# A table of maximum atomic spin moment and maximum gap near the Fermi level for point defects in crystals that contain tellurium

Below are the maximum atomic spin moment and maximum gap near the Fermi level of 8 point defects in crystals that contain tellurium. They come from PBE+D3(BJ) calculations in CP2K 2026.2. All geometries had been optimized with PBE before this work.

| crystal | crystal structure | defect | max. spin moment of an atom (μB) | max. gap near the Fermi level (eV) |
|---|---|---|---|---|
| ZnCdTeSe | P3m1 | Cd-on-Te antisite, cell of 36 atoms | 0.0 | 1.032 |
| BaTe | rock salt | C interstitial, cell of 33 atoms | 1.4 | 1.000 |
| Li2AlGaTe4 | I-4 | Al vacancy, cell of 31 atoms | 0.5 | 1.044 |
| Ga2TeSe | – | Ga-on-Se antisite, sheet, cell of 36 atoms | 0.3 | 0.717 |
| Ba2TeO | C2/m | Te vacancy, +0.75% biaxial strain in the (11-20) plane, cell of 35 atoms | 0.0 | 1.012 |
| B2TeS2 | I4_1md | Sn-doped, cell of 30 atoms | 0.2 | 0.736 |
| Li3SbTe4 | P-43m | Te-on-Sb antisite, cell of 32 atoms | 0.2 | 0.532 |
| BiTeI | – | 14.3% Si, sheet | 0.3 | 0.466 |

No clear trend connects the maximum atomic spin moment with the maximum gap near the Fermi level in this set.